## Computed lattice parameter a, maximum zone-centre phonon frequency without LO shift and formation energy of selected crystals of space group Fm-3m that contain oxygen

I calculated the lattice parameter a, maximum zone-centre phonon frequency without LO shift and formation energy for 15 crystals of space group Fm-3m that contain oxygen with r2SCAN, using the unnamed plane-wave code, and list the results below.

\begin{tabular}{lrrr}
\hline
crystal & a (Å) & max. phonon at Γ, no LO shift (cm⁻¹) & formation energy (eV/atom) \\
\hline
Ba2TaFeO6 & 8.1163 & 787.77 & -2.92 \\
Sr2LaNbO6 & 8.6062 & 843.51 & -3.15 \\
SrSn2PbO6 & 8.1358 & 821.34 & -2.00 \\
Sr2ScRuO6 & 7.9873 & 830.70 & -2.76 \\
BaCaZr2O6 & 8.3214 & 843.64 & -3.49 \\
Zn6WO8 & 8.6647 & 592.32 & -1.45 \\
Ba2ScRuO6 & 8.1415 & 758.03 & -2.77 \\
Ba2SnPbO6 & 8.4223 & 712.57 & -2.18 \\
Ca2ScRuO6 & 7.8903 & 877.49 & -2.65 \\
YNbCd2O6 & 8.2499 & 900.92 & -2.13 \\
Ba2TiSiO6 & 7.7706 & 713.36 & -3.12 \\
Ba2TiSnO6 & 8.1237 & 755.04 & -2.94 \\
Ba2MgTeO6 & 8.1378 & 717.95 & -2.52 \\
Sr2NbAlO6 & 7.7874 & 848.91 & -3.30 \\
Ba2HfTiO6 & 8.1642 & 786.41 & -3.53 \\
\hline
\end{tabular}

Of all entries, YNbCd2O6 shows the highest maximum zone-centre phonon frequency without LO shift (900.92 cm⁻¹) and Zn6WO8 the lowest (592.32 cm⁻¹). The formation energy and the maximum zone-centre phonon frequency without LO shift do not follow each other in any clear way here. I find a mean maximum zone-centre phonon frequency without LO shift of 864.45 cm⁻¹ for the 3 crystals that contain niobium and of 766.38 cm⁻¹ for the remainder. The series Ca2ScRuO6 877.49 cm⁻¹, Sr2ScRuO6 830.70 cm⁻¹, Ba2ScRuO6 758.03 cm⁻¹ changes only one element, down the group, and the maximum zone-centre phonon frequency without LO shift decreases each time.